Crystals that contain platinum, calculated Fermi velocity, net spin moment per atom and density

We ran PBEsol calculations in Quantum ESPRESSO for 13 crystals that contain platinum. The table shows the resulting Fermi velocity, net spin moment per atom and density.

```
crystal	structure	mean Fermi velocity (×10⁵ m/s)	net moment per atom (μB)	density (g/cm³)
NiPtRhRu	Pmmm	2.91	0.2	14.443
NiPt2	CdI2 type	3.42	0.5	18.143
Ni3Pt	Pmmm	2.35	0.6	13.197
Ni2Pt	Immm	2.78	0.6	14.322
CoCuPt	P3m1	3.76	0.7	13.991
CrPtTe2	P-3m1	4.89	0.8	9.880
CoNiPt	Imm2	3.35	1.0	14.304
MnNi2Pt	Pmm2	2.44	1.3	12.421
MnNi2Pt	Cmmm	3.30	1.3	12.421
MnNiPt	P3m1	3.14	1.5	13.051
Fe2NiPt	Cmmm	4.39	1.6	12.421
Fe2NiPt	Pmmm	4.18	1.6	12.487
Fe2PdPt	Cmmm	4.42	1.6	12.895
```

NiPtRhRu and CoNiPt have nearly the same density, 14.443 g/cm³ and 14.304 g/cm³. Their net spin moment per atom differs clearly: 0.2 μB against 1.0 μB. Crystals with a higher density mostly have a smaller net spin moment per atom.

Fe2PdPt and CrPtTe2 go against this tendency. Fe2PdPt has the higher density (12.895 g/cm³ against 9.880 g/cm³), but its net spin moment per atom is larger (1.6 μB against 0.8 μB). The mean net spin moment per atom is 1.6 μB for the 3 crystals that contain iron. It is 0.8 μB for all other entries.